### Table of density of states near the Fermi level and work function for films with (100) faces that contain silicon

The table below lists the density of states near the Fermi level and work function of 10 films with (100) faces that contain silicon, as calculated with LDA in CP2K. Prior to these calculations, the structures had been relaxed using PBEsol.

```
crystal,crystal structure,film,DOS within 0.2 eV of the Fermi level (states/eV per atom),work function (eV)
LaCoSi(100),P4/nmm,6.0 Å,0.89,3.126
ZrSi(100),Pnma,3.5 Å,0.89,3.348
TiMoSi2(100),Imm2,4.6 Å,0.64,4.181
ZrTiSi2(100),Pmn2_1,3.7 Å,0.75,4.271
Ni2SiGe(100),Pmn2_1,6.7 Å,0.44,4.694
Si5Ge3C2(100),Imm2,5.2 Å,0.29,4.817
TiSiGe(100),Fdd2,4.9 Å,0.50,4.867
TiCoSi(100),Pnma,9.1 Å,0.82,4.938
CoNiSi4(100),C2/m,12.3 Å,0.27,5.031
VCo2MoSi2(100),Pmn2_1,5.3 Å,1.16,5.040
```

The work functions and densities of states near the Fermi level in the table show no consistent connection.